The volume per atom and density of states near the Fermi level of crystals of space group R-3m from calculation

Calculations with SIESTA 5.4.2 at the RPBE level supply the volume per atom and density of states near the Fermi level of the 17 crystals of space group R-3m assembled in the table.

```
crystal    volume per atom (Å³)  DOS within 0.2 eV of the Fermi level (states/eV per atom)
PtRh                     15.142                                                       1.87
RhRu                     14.175                                                       1.11
RuMo                     15.073                                                       1.06
MnCoO2                   10.528                                                       0.95
CuAg2O2                  13.101                                                       0.81
Ti2SiC                   13.426                                                       0.51
NiAg2O2                  12.925                                                       0.49
Hf3NbN4                  11.741                                                       0.35
CuAu4                    17.681                                                       0.30
CdAu4                    19.265                                                       0.30
Hf3N2                    14.319                                                       0.29
Al4AsP3                  17.223                                                       0.29
LiAu4                    17.894                                                       0.28
Zr2CN                    12.836                                                       0.26
Hf2Ta3C5                 11.859                                                       0.26
Hf2Ti2C3N                11.481                                                       0.15
Si4C                     16.606                                                       0.09
```

The density of states near the Fermi level spans the range from 0.09 states/eV per atom for Si4C to 1.87 states/eV per atom for PtRh. No consistent connection between the volume per atom and the density of states near the Fermi level emerges from these data.